## Crystals of space group P6_3/mmc and their calculated volume per atom and formation energy

The table lists the volume per atom and formation energy of 16 crystals of space group P6_3/mmc. All values were calculated with r2SCAN in the unnamed plane-wave code.

| crystal | volume per atom (Å³) | formation energy (eV/atom) |
|---|---|---|
| Ta2AlC | 14.27 | -0.6212 |
| Nb2AlN | 13.94 | -0.8293 |
| Mg2ZnO3 | 11.09 | -2.4656 |
| YAuO2 | 16.50 | -2.4535 |
| Pt2Sn3 | 21.59 | -0.5145 |
| Sc2Si | 18.99 | -0.6074 |
| ZrP | 18.72 | -1.5655 |
| HfCu3 | 14.26 | 0.0337 |
| Ti3Ag | 17.04 | 0.1305 |
| LiNbO2 | 9.52 | -2.6095 |
| OsB2 | 9.03 | -0.2195 |
| Nb2Al3Pt | 15.59 | -0.7728 |
| GaInTe3 | 32.28 | -0.1771 |
| BaAgBi | 33.51 | -0.7935 |
| SrZnSi | 23.83 | -0.5190 |
| Ti2Ga | 15.96 | -0.4629 |

The table shows no clear relation between the volume per atom and the formation energy. At 33.51 Å³, the volume per atom of BaAgBi is the largest in the set. At 9.03 Å³, that of OsB2 is the smallest.